# The change in volume per atom and distance to the site's neighbours of point defects in crystals that contain sulfur

The entries of the following table give the change in volume per atom and distance to the site's neighbours of 19 point defects in crystals that contain sulfur, as computed with PBE+D3(BJ) in the unnamed plane-wave code.

| crystal | crystal structure | defect | change in volume (%) | mean distance to neighbours (Å) |
|---|---|---|---|---|
| In4Te2SeS | P3m1 | 25% Bi, −3% biaxial strain in the (0001) plane | 1.014 | 3.0080 |
| ZrHfTe2S2 | P3m1 | 25% I | 0.230 | 2.9424 |
| In4TeSe2S | P3m1 | Br-doped, cell of 32 atoms | 1.350 | 2.8552 |
| TiPdMoS6 | Cm | Sb-doped, cell of 27 atoms | 1.567 | 2.8288 |
| Ga2In2Se3S | P3m1 | Br-doped, cell of 32 atoms | 2.060 | 2.7574 |
| Ga4Se3S | P3m1 | 6.25% Pb | 2.433 | 2.7565 |
| PtSnSeS3 | P3m1 | As-doped, −0.8% biaxial strain in the (0001) plane, cell of 24 atoms | 0.787 | 2.7089 |
| ZrSn2SeS5 | P3m1 | 2.86% As | -0.031 | 2.6765 |
| TiSnSe3S | Pm | 25% Sc | 0.211 | 2.6587 |
| Ta2Mo2Te3S5 | Cm | Br-doped, cell of 24 atoms | 1.570 | 2.6439 |
| HfS2 | CdI2 type | 25% Cl | -1.345 | 2.6247 |
| HfSnS4 | P-3m1 | In-doped, cell of 24 atoms | -1.072 | 2.6094 |
| MoSeS | R3m | Br-doped, −3% biaxial strain in the (0001) plane, cell of 36 atoms | 0.996 | 2.5670 |
| ZrPtSe2S2 | P-3m1 | P-doped, cell of 48 atoms | -1.008 | 2.5555 |
| GeSnSe2S2 | Pm | Al-doped, cell of 24 atoms | -0.305 | 2.5201 |
| SnS2 | CdI2 type | 11.1% Ga, +1.6% biaxial strain in the (0001) plane | -3.816 | 2.5194 |
| HfNbS4 | P-3m1 | Ta-doped, cell of 24 atoms | 0.134 | 2.4833 |
| TaW2MoS8 | Pmm2 | V-doped, cell of 48 atoms | -0.318 | 2.3593 |
| ZrSeS | C2/m | 12.5% N | -1.934 | 2.0638 |

Sorting the crystals by change in volume per atom reveals a general tendency for the distance to the site's neighbours to be larger where the change in volume per atom is larger. A counterexample is provided by Br-doped Ta2Mo2Te3S5, whose change in volume per atom of 1.570 % is larger than the 0.230 % of ZrHfTe2S2 with 25% I, while its distance to the site's neighbours of 2.6439 Å is smaller than that of ZrHfTe2S2 with 25% I, which is 2.9424 Å. Likewise, Ta-doped HfNbS4 does not follow the tendency when set beside HfS2 with 25% Cl. Its change in volume per atom of 0.134 % is larger than the -1.345 % of HfS2 with 25% Cl, while its distance to the site's neighbours, at 2.4833 Å, is smaller than the 2.6247 Å of HfS2 with 25% Cl.